**Calculated Young's modulus and volume per atom of crystals of three elements**

Below, the Young's modulus and volume per atom are listed for 9 crystals of three elements. These values were obtained from calculations with SevenNet-l3i5 in SevenNet. Unlike the other columns, the mean atomic mass follows from the formula and not from the calculations.

```
crystal    structure  Young's modulus (GPa)  mean atomic mass (u)  volume per atom (Å³)
CdGeAs2         Amm2                   31.7                  83.7                  27.0
CuAuSn2         Pnnm                   48.7                 124.5                  21.6
HfV3O8            Pm                   55.0                  38.3                  17.8
Cr2CoPb      Heusler                   82.8                  92.5                  15.3
Sr5CdO6         Pmmm                  123.4                  53.9                  16.9
Hf3Ta3Sb2       Pmm2                  137.1                 165.2                  20.2
Co2PdPt         P4mm                  200.5                 104.8                  13.6
FeNi6Pt       P4/mmm                  216.7                  75.4                  11.4
AlGaO3           R-3                  269.9                  28.9                   9.4
```

The Young's modulus ranges from 31.7 GPa for CdGeAs2 to 269.9 GPa for AlGaO3. The Young's modulus and the volume per atom broadly run in opposite directions: the crystals with a higher Young's modulus mostly have a smaller volume per atom. An exception is seen with Hf3Ta3Sb2 and Cr2CoPb: Hf3Ta3Sb2 has the higher Young's modulus (137.1 GPa against 82.8 GPa), yet its volume per atom (20.2 Å³) is larger than that of Cr2CoPb (15.3 Å³).